### Crystals of space group Pm-3m: elastic constant C12, density and volume per atom

Calculations with PET-OMat-S, performed in UPET 0.3.1, yield the elastic constant C12, density and volume per atom of the 16 crystals of space group Pm-3m listed below.

| crystal | C12 (GPa) | density (g/cm³) | volume per atom (Å³) |
|---|---|---|---|
| YB6 | 37.52 | 3.708 | 9.8 |
| Sc3InB | 39.28 | 4.191 | 20.6 |
| La3AlGe | 1.29 | 4.569 | 37.5 |
| Sc3InC | 42.11 | 4.594 | 18.9 |
| ZnSn3S4 | 22.63 | 4.928 | 23.2 |
| Ti4C3N | 121.88 | 4.998 | 10.0 |
| ScTi3N4 | 128.11 | 5.062 | 10.0 |
| La3CoBr3 | 20.33 | 5.429 | 31.3 |
| La3InB | 32.29 | 5.944 | 30.3 |
| MgNi3C | 101.24 | 6.381 | 11.1 |
| V3CdN | 136.43 | 7.135 | 13.0 |
| HgRu3C | 130.10 | 12.411 | 13.8 |
| Hf4CN3 | 113.85 | 13.418 | 11.9 |
| ZnIr3N | 181.44 | 16.032 | 13.6 |
| CdIr3N | 186.54 | 16.327 | 14.3 |
| HgIr3N | 203.24 | 18.163 | 14.5 |

The elastic constant C12 ranges from 1.29 GPa for La3AlGe to 203.24 GPa for HgIr3N. A higher density goes, as a rule, with a higher elastic constant C12. Of La3CoBr3 and Sc3InB, it is La3CoBr3 that has the higher density (5.429 g/cm³, against 4.191 g/cm³ for Sc3InB). Its elastic constant C12, however, is lower: 20.33 GPa against 39.28 GPa. Another case of this kind concerns La3InB and Sc3InC. Although the density of La3InB (5.944 g/cm³) is higher than that of Sc3InC (4.594 g/cm³), the elastic constant C12 of La3InB, 32.29 GPa, is lower than the 42.11 GPa found for Sc3InC. The mean elastic constant C12 is 190.41 GPa over the 3 crystals that contain iridium and 71.31 GPa over the remaining ones. For ZnIr3N 181.44 GPa, CdIr3N 186.54 GPa, HgIr3N 203.24 GPa, in which one element moves down its group, each step brings an increase in elastic constant C12. With almost equal density, at 4.928 g/cm³ for ZnSn3S4 and 4.998 g/cm³ for Ti4C3N, the two crystals differ distinctly in elastic constant C12, at 22.63 GPa and 121.88 GPa respectively.